Calculated degree of spin polarisation near the Fermi level, net spin moment per atom and Fermi velocity of crystals of four elements

The following table gives 8 crystals of four elements together with their degree of spin polarisation near the Fermi level, net spin moment per atom and Fermi velocity, as obtained from revPBE calculations run in SIESTA 5.4.2. Before these calculations, the structures had been relaxed with another method, PBEsol.

| crystal | structure | degree of spin polarisation (%) | net moment per atom (μB) | mean Fermi velocity (×10⁵ m/s) |
|---|---|---|---|---|
| CaTiAsI | Pmm2 | 99.4 | 0.500 | 1.7 |
| CoCuAgMo | F-43m | 61.6 | 0.240 | 2.0 |
| CaTiAsCl | Pmm2 | 86.4 | 0.493 | 2.6 |
| CaTiAsBr | Pmm2 | 82.4 | 0.482 | 2.7 |
| MnCoNiGe | F-43m | 46.9 | 1.199 | 2.9 |
| MnNiRhGe | F-43m | 34.7 | 1.056 | 3.6 |
| TaVCN | P4/mmm | 31.8 | 0.176 | 4.6 |
| MnNiPdGe | F-43m | 15.5 | 1.013 | 5.1 |

Crystals with a higher Fermi velocity tend to have a lower degree of spin polarisation near the Fermi level, although the trend is not strict. Look at CaTiAsCl and CoCuAgMo to see that the rule is not strict: CaTiAsCl has a higher Fermi velocity (2.6 ×10⁵ m/s against 2.0 ×10⁵ m/s), but a higher degree of spin polarisation near the Fermi level (86.4 % against 61.6 %). MnNiPdGe stands out with the highest Fermi velocity in the table (5.1 ×10⁵ m/s), while the lowest Fermi velocity belongs to CaTiAsI (1.7 ×10⁵ m/s). The series CaTiAsCl 2.6 ×10⁵ m/s, CaTiAsBr 2.7 ×10⁵ m/s, CaTiAsI 1.7 ×10⁵ m/s shows no steady group trend: as the element that changes moves down its group, the Fermi velocity goes up at some steps and down at others. Taking the mean Fermi velocity of the 3 crystals that contain calcium gives 2.3 ×10⁵ m/s, and the same mean for all the others gives 3.6 ×10⁵ m/s.